This entry covers 7 crystals that contain cadmium. Their density, mean nearest-neighbour distance and band gap were calculated with OFR2, using VASP 6.6.1. Mean atomic masses are taken from the formulas.

```
crystal     structure  density (g/cm³)  mean nearest-neighbour distance (Å)  mean atomic mass (u)  band gap (eV)
CdO          P6_3/mmc             6.95                               2.2328                 64.20            0.0
MgCd2O3          P3m1             5.56                               2.0858                 49.52            0.0
Cd4Te3Se           Cm             5.80                               2.7274                113.93            0.7
CdSe         P4_2/mnm             5.35                               2.6124                 95.69            0.9
CdTe      zinc blende             5.82                               2.8120                120.00            1.0
CdS            P6_3mc             4.79                               2.5331                 72.23            1.2
MgCdS2             Cm             3.55                               2.4542                 50.21            2.2
```

Sorting by band gap roughly sorts by density in the opposite direction. The match is not exact. Compare CdTe with MgCd2O3. The band gap of CdTe is larger, at 1.0 eV versus 0.0 eV. Its density, at 5.82 g/cm³ versus 5.56 g/cm³, is higher all the same.